The table lists the Poisson's ratio, formation energy and shear modulus of 8 crystals that contain oxygen. We calculate all values with MACE-MPA-0 in MACE 0.3.16.

| crystal | structure | Poisson's ratio | formation energy (eV/atom) | shear modulus (GPa) |
|---|---|---|---|---|
| ScInSi2O7 | C2/c | 0.31 | -2.8669 | 65.2 |
| TaNbP2O10 | P4mm | 0.25 | -2.6753 | 59.6 |
| NaTa2AgO6 | R3 | 0.28 | -2.4873 | 70.1 |
| Lu2Y2S5O | C2 | 0.34 | -2.2762 | 26.7 |
| YGaH2O4 | Pm | 0.31 | -2.1812 | 49.8 |
| LiSn2BiO6 | R3 | 0.28 | -1.7024 | 53.4 |
| Li4Ge3SnN4O4 | P1 | 0.22 | -1.1924 | 51.4 |
| Rb2KAuO | P4/mmm | 0.23 | -0.7559 | 9.9 |

As a rule, the table shows a lower shear modulus for crystals whose formation energy is higher. The trend breaks for LiSn2BiO6 and Lu2Y2S5O. Although the formation energy of LiSn2BiO6 is higher (-1.7024 eV/atom, compared with -2.2762 eV/atom for Lu2Y2S5O), the shear modulus of LiSn2BiO6 is higher (53.4 GPa, compared with 26.7 GPa). Rb2KAuO has the highest formation energy in the table (-0.7559 eV/atom), and ScInSi2O7 has the lowest formation energy (-2.8669 eV/atom).